This table gives ionisation energy, band gap, mean nearest-neighbour distance and surface energy for 13 films with (110) faces. None of these values are measured. They come from PBE calculations carried out in the unnamed plane-wave code.

```
crystal,crystal structure,film,ionisation energy (eV),band gap (eV),mean nearest-neighbour distance (Å),surface energy (J/m²)
AlAgSe2(110),I-42d,4.3 Å,6.1,2.6,2.410,0.261
Pb6Te2SeS3(110),P2/m,3.8 Å,4.2,0.4,2.767,0.379
InAs(110),zinc blende,15.3 Å,4.8,0.4,2.664,0.451
GaSb(110),zinc blende,11.0 Å,4.5,0.4,2.676,0.455
Si2GeC(110),Pmc2_1,12.0 Å,4.9,0.9,2.001,0.564
MgSe(110),rock salt,7.8 Å,5.1,1.3,2.585,0.630
BeS(110),zinc blende,5.2 Å,6.5,2.2,2.048,0.666
AlAs(110),zinc blende,16.2 Å,5.3,1.0,2.466,0.713
BaS(110),rock salt,6.8 Å,3.5,1.2,3.134,0.723
Y2Si2O7(110),C2/m,16.3 Å,6.3,4.3,1.750,0.913
CaO(110),rock salt,6.8 Å,3.7,2.2,2.242,1.399
MgO(110),rock salt,10.4 Å,4.7,2.0,2.066,2.142
AlN(110),zinc blende,12.4 Å,5.6,2.7,1.868,2.224
```

The ionisation energy and the mean nearest-neighbour distance tend to move in opposite directions here: a higher ionisation energy usually comes with a smaller mean nearest-neighbour distance. The trend does not hold for AlAgSe2(110) and Si2GeC(110). The ionisation energy is 6.1 eV for AlAgSe2(110) and 4.9 eV for Si2GeC(110), while the mean nearest-neighbour distance is 2.410 Å and 2.001 Å respectively, so the mean nearest-neighbour distance of AlAgSe2(110) is larger. Looking at the ionisation energy column, the largest value is 6.5 eV for BeS(110) and the smallest is 3.5 eV for BaS(110). The 3 crystals that contain aluminium have a mean ionisation energy of 5.7 eV, compared with 4.8 eV for the others.